The table below lists the density, formation energy and maximum atomic spin moment of 9 crystals that contain tungsten, calculated with PBE+D3(BJ) in GPAW.

```
crystal   structure  density (g/cm³)  formation energy (eV/atom)  max. spin moment of an atom (μB)
V2WMoO10        P-4             4.75                       -2.13                             0.886
Nb2VWS8        P3m1             5.24                       -1.07                             0.810
VWS4          P-3m1             5.92                       -0.98                             0.709
V3WSe4S4      P-6m2             5.97                       -0.83                             0.777
NbMnW2S8       P3m1             6.19                       -0.91                             1.252
VW2MoS8        P3m1             6.23                       -0.99                             0.718
V2W2TeS7       P3m1             6.43                       -0.85                             0.752
VWO4          P-6m2             7.50                       -1.95                             0.553
VW3Se4S4      P-6m2             7.92                       -0.76                             0.639
```

The maximum atomic spin moment and the density tend to move in opposite directions: a larger maximum atomic spin moment usually comes with a lower density. Not every pair follows the pattern. For NbMnW2S8 and Nb2VWS8, the maximum atomic spin moments are 1.252 μB and 0.810 μB, so NbMnW2S8 has the larger maximum atomic spin moment, yet the densities are 6.19 g/cm³ and 5.24 g/cm³, and the density of NbMnW2S8 is the higher one. Likewise, V2W2TeS7 has a larger maximum atomic spin moment than VWS4 (0.752 μB and 0.709 μB), and yet the density of V2W2TeS7, 6.43 g/cm³, is higher than that of VWS4, 5.92 g/cm³. NbMnW2S8 shows the largest maximum atomic spin moment in the table (1.252 μB), while the smallest belongs to VWO4 (0.553 μB). These results do not establish that every crystal listed can be made. Some of them are known only from calculations.